Using VASP 6.6.1 and PBEsol, we determined the band gap, minimum optical phonon frequency and maximum zone-centre phonon frequency without LO shift of 10 crystals that contain sulfur. The table summarizes these results.

| crystal | structure | band gap (eV) | min. optical phonon at Γ (cm⁻¹) | max. phonon at Γ, no LO shift (cm⁻¹) |
|---|---|---|---|---|
| HfSO | P2_13 | 2.73 | 104.94 | 605.9 |
| HfCu2HgS4 | I-42m | 0.62 | 39.74 | 370.9 |
| PtGeTeS | R3m | 0.00 | 93.44 | 228.5 |
| ZnIn4P4S | R3m | 0.52 | 36.64 | 354.6 |
| Mg5ZnS6 | Cmmm | 1.34 | 36.96 | 311.5 |
| ZrSnS4 | Cmmm | 0.00 | -61.00 | 383.2 |
| Sn4Se3S | P4/mmm | 0.00 | -39.90 | 165.1 |
| MgSnTeS | P4/mmm | 0.00 | -155.34 | 211.9 |
| ZrHfS4 | P-4m2 | 0.67 | -58.82 | 375.2 |
| AlAgS2 | R3m | 1.67 | 12.52 | 445.5 |

Crystals with a larger band gap mostly showed a higher maximum zone-centre phonon frequency without LO shift as well. The comparison of Mg5ZnS6 with ZrSnS4 ran counter to this: a band gap of 1.34 eV against 0.00 eV came with a maximum zone-centre phonon frequency without LO shift of 311.5 cm⁻¹ against 383.2 cm⁻¹, so the maximum zone-centre phonon frequency without LO shift of Mg5ZnS6 was lower. The 3 crystals that contain tin had a mean band gap of 0.00 eV, compared with 1.08 eV for the others.

In the phonon table, negative frequencies denoted imaginary modes, which indicated that the structure was not stable in this form.